This table covers 11 crystals of space group Pnma. For each, it gives the maximum atomic spin moment, volume per atom and formation energy, calculated with PBE in VASP.

| crystal | max. spin moment of an atom (μB) | volume per atom (Å³) | formation energy (eV/atom) |
|---|---|---|---|
| TaMnSb | 0.0 | 17.17 | 0.107 |
| CoReB | 0.0 | 9.99 | -0.272 |
| ZrVP | 0.0 | 15.37 | -1.131 |
| La2Zn2CoRh | 0.0 | 20.23 | -0.422 |
| HfNiP | 0.0 | 13.86 | -1.070 |
| Cr3SiP | 0.9 | 12.24 | -0.305 |
| MgSc2FeSn3 | 1.9 | 22.12 | -0.269 |
| Mg2Fe2SnSb | 2.4 | 19.01 | 0.022 |
| Sc3MnGe3 | 2.6 | 18.26 | -0.683 |
| CrPtSi | 3.0 | 14.54 | -0.458 |
| MnIrGe | 3.5 | 15.07 | -0.222 |

TaMnSb has the highest formation energy, 0.107 eV/atom. ZrVP has the lowest formation energy, -1.131 eV/atom. No clear trend connects the volume per atom with the formation energy in this set. On average, the formation energy is -0.835 eV/atom for the 3 crystals that contain phosphorus. For the rest, it is -0.275 eV/atom. Compare ZrVP and MnIrGe. Their volumes per atom, 15.37 Å³ and 15.07 Å³, are almost equal. Their formation energies, -1.131 eV/atom and -0.222 eV/atom, are clearly different.